For this part of the work we calculated the density and volume per atom of 14 crystals that contain oxygen, using SevenNet-l3i5 as implemented in SevenNet, and the results are collected in the table below. The mean atomic mass depends only on the formula, so it is not an outcome of the calculations.

```
crystal                    density (g/cm³)  volume per atom (Å³)  mean atomic mass (u)
Mg5ZnSi2O10 (C2/m)                    3.44                10.795                    22
EuGaO3 (C2/m)                         6.19                14.458                    54
CsYO2 (P6_3/mmc)                      5.56                18.957                    63
Sr2NiWO6 (Fm-3m)                      6.64                12.857                    51
Zn4Ga2O7 (P6_3/mmc)                   5.60                11.698                    39
La2SnPbO6 (P4/mmm)                    7.29                15.938                    70
SrCaSn2O6 (P4/mmm)                    5.60                13.671                    46
Mg3FeO4 (Pm-3m)                       4.07                 9.832                    24
HfTi3O8 (I-42m)                       5.99                10.404                    38
SrGeO3 (cubic perovskite)             6.02                11.491                    42
MgSnO3 (C2/m)                         5.14                12.343                    38
Ti6O (P-31m)                          4.68                15.356                    43
LiMnPO4 (I-4)                         2.84                13.121                    22
La2LuScO6 (Cm)                        6.23                15.819                    59
```

Among these crystals, CsYO2 has the largest volume per atom, at 18.957 Å³, while Mg3FeO4 has the smallest, at 9.832 Å³. As the mean atomic mass becomes higher, the volume per atom generally becomes larger as well, though a few crystals may depart from this pattern. Against this trend, SrGeO3 combines a higher mean atomic mass than LiMnPO4 (42 u versus 22 u) with a volume per atom that is smaller (11.491 Å³ versus 13.121 Å³). Sr2NiWO6 and Ti6O form a further exception: Sr2NiWO6 has the higher mean atomic mass of the two (51 u against 43 u), yet its volume per atom of 12.857 Å³ is smaller than the 15.356 Å³ of Ti6O. For the rest of the table the mean volume per atom is 13.979 Å³, whereas for the 3 crystals that contain magnesium it is 10.990 Å³.